Using HSE06@PBE in GPAW 26.7.0, we computed the band gaps of 14 crystals that contain germanium. The table summarizes these results. The geometries come from an earlier relaxation with r2SCAN. The mean atomic mass column requires no calculation. The formula alone determines it.

```
crystal      structure  mean atomic mass (u)  band gap (eV)
Ge4SnTe4Se          Cm                   100            0.7
SiGe        I2_12_12_1                    50            1.0
TlGeI3             R3m                   132            1.3
CsKGe2I6           R3m                   108            1.5
Zn2Ge2AsP3          C2                    55            1.8
GeSnO4           I-4m2                    43            3.1
Zr3SiGe2N8          Pm                    40            3.2
ZrGeO4          Pmn2_1                    38            3.8
SiGeS2O2            C2                    33            3.9
Ca2GeO4           Pbam                    31            4.5
ZrSi2GeO8         Imm2                    29            4.7
SiGeO4            Fmmm                    27            6.1
SiGeO4            Ima2                    27            6.1
HfSi2GeO8           P3                    36            6.4
```

In most cases, the crystals with a larger band gap have a lower mean atomic mass. An exception appears for HfSi2GeO8 and ZrSi2GeO8. Their band gaps are 6.4 eV and 4.7 eV, so the band gap of HfSi2GeO8 is larger. Their mean atomic masses are 36 u and 29 u, so the mean atomic mass of HfSi2GeO8 is higher. TlGeI3 and Ge4SnTe4Se form one more exception. The larger band gap belongs to TlGeI3 (1.3 eV, compared with 0.7 eV for Ge4SnTe4Se). The mean atomic mass of TlGeI3, at 132 u, is higher than the 100 u found for Ge4SnTe4Se. At 6.4 eV, HfSi2GeO8 shows the largest band gap of the set. Ge4SnTe4Se shows the smallest, with 0.7 eV.